For 8 films that contain titanium, electron affinity and ionisation energy were calculated with LDA using GPAW 26.7.0. The results are given below. Structural relaxation was performed separately, with PBE.

```
crystal,crystal structure,film,electron affinity (eV),ionisation energy (eV)
TiHgN2(11-20),P3m1,3.4 Å,3.18,4.8
TiPtSi2(100),Pmn2_1,3.6 Å,4.06,4.1
HfTiO4(100),I-4m2,7.8 Å,4.31,7.2
TiPtSiGe(100),Pmn2_1,3.7 Å,4.31,4.4
TiSnPb2O6(100),I4/m,11.4 Å,4.33,6.3
MgTi2O5(001),Cmcm,15.2 Å,4.51,6.5
Rb2TiCl6(111),Fm-3m,11.8 Å,4.78,6.9
TiO2(010),Pbca,4.6 Å,5.26,8.4
```

The data show a tendency for a higher ionisation energy to go with a larger electron affinity. HfTiO4(100) and MgTi2O5(001) deviate from this tendency. HfTiO4(100) has the higher ionisation energy of the two (7.2 eV against 6.5 eV), yet its electron affinity is smaller than that of MgTi2O5(001) (4.31 eV against 4.51 eV). Ionisation energy ranges from 4.1 eV for TiPtSi2(100) to 8.4 eV for TiO2(010).